## Band gaps of crystals of two elements

Calculations with PBE+SOC in VASP gave the band gaps of the 6 crystals of two elements listed here. The crystal structures had been relaxed with LDA before these calculations. The mean atomic mass was not a result of the calculations. It followed directly from the formula.

```
crystal	structure	mean atomic mass (u)	band gap (eV)
GeSe2	P3_221	76.9	0.812
Ag3Sb	Pmm2	111.3	0.000
GeTe2	P3_221	109.3	0.000
GeO2	P3_221	34.9	3.414
In3Sb	Pmm2	116.6	0.000
GeS2	P3_221	45.6	1.663
```

For GeO2 3.414 eV, GeS2 1.663 eV, GeSe2 0.812 eV, GeTe2 0.000 eV, in which one element moved down its group, the band gap went down at every step. A higher mean atomic mass generally went together with a smaller band gap.